Films with (11-20) faces: work function and density of states near the Fermi level

The table lists work function and density of states near the Fermi level for 13 films with (11-20) faces, calculated with r2SCAN in VASP 6.6.1. Before the calculations, each structure was relaxed with PBE.

```
crystal         crystal structure   film  work function (eV)  DOS within 0.2 eV of the Fermi level (states/eV per atom)
VB2(11-20)                 P6/mmm  7.5 Å                 5.2                                                      0.323
VWCN(11-20)                   R3m  4.6 Å                 4.6                                                      0.522
GeSn(11-20)             NiAs type  6.2 Å                 4.5                                                      0.612
Cu3AgPt(11-20)                R3m  5.5 Å                 4.4                                                      0.394
In4CoAu(11-20)               R-3m  4.5 Å                 4.1                                                      0.660
ZrHfN2(11-20)               P-6m2  7.9 Å                 4.0                                                      0.491
Mo2N(11-20)                  R-3m  4.4 Å                 3.9                                                      0.706
InTl(11-20)                  R-3m  7.0 Å                 3.8                                                      0.469
NbMoCN(11-20)                P3m1  7.3 Å                 3.7                                                      0.373
ZrHfCN(11-20)                P3m1  9.6 Å                 3.6                                                      0.397
ZrWN2(11-20)                P-6m2  5.5 Å                 3.1                                                      0.192
Zr(11-20)                     hcp  8.1 Å                 3.1                                                      0.835
Li2F(11-20)             CdI2 type  7.2 Å                 2.7                                                      0.192
```

No clear link between the density of states near the Fermi level and the work function appears here.